I run PBE+D3(BJ) calculations in Quantum ESPRESSO for 8 crystals that contain silver, and the table shows the resulting band gaps. For the structures, I rely on relaxations done with PBE before the present calculations. No calculation goes into the mean atomic mass. The formula fixes it.

```
crystal      structure  mean atomic mass (u)  band gap (eV)
AlAgO2            R-3m                  41.7          0.798
CsAgH4SO5           Cm                  29.7          3.029
InAg2Au        Heusler                 131.9          0.000
AgBr       zinc blende                  93.9          1.124
AgCl       zinc blende                  71.7          1.289
Li4AgI5           R-3m                  77.0          2.624
CuAg2Sn           Pmm2                  99.5          0.000
La2Cu2Ag        P4/mbm                 102.6          0.000
```

Crystals with a larger band gap mostly have a lower mean atomic mass, though not without exception. Li4AgI5 and AlAgO2 go against this: Li4AgI5 has the larger band gap (2.624 eV against 0.798 eV), yet its mean atomic mass is higher, 77.0 u against 41.7 u. PBE+D3(BJ) usually gives band gaps smaller than the measured values.